Degree of spin polarisation near the Fermi level, net spin moment per atom and mean nearest-neighbour distance, crystals of the CsCl type

Below are degree of spin polarisation near the Fermi level, net spin moment per atom and mean nearest-neighbour distance of 6 crystals of the CsCl type. All values were calculated with MS2 in VASP.

```
crystal  degree of spin polarisation (%)  net moment per atom (μB)  mean nearest-neighbour distance (Å)
MnHg                                42.6                     2.047                                2.846
TiAg                                 0.6                     0.548                                2.820
FePd                                72.6                     1.732                                2.612
MnZn                                36.2                     1.411                                2.551
MnAl                                86.9                     0.958                                2.531
CoSi                                31.6                     0.468                                2.394
```

Mean nearest-neighbour distance is largest for MnHg (2.846 Å) and smallest for CoSi (2.394 Å). Crystals with a larger net spin moment per atom mostly have a larger mean nearest-neighbour distance, with some exceptions. One exception: the net spin moment per atom of MnZn is larger than that of TiAg, 1.411 μB against 0.548 μB, yet its mean nearest-neighbour distance, 2.551 Å, is smaller than 2.820 Å.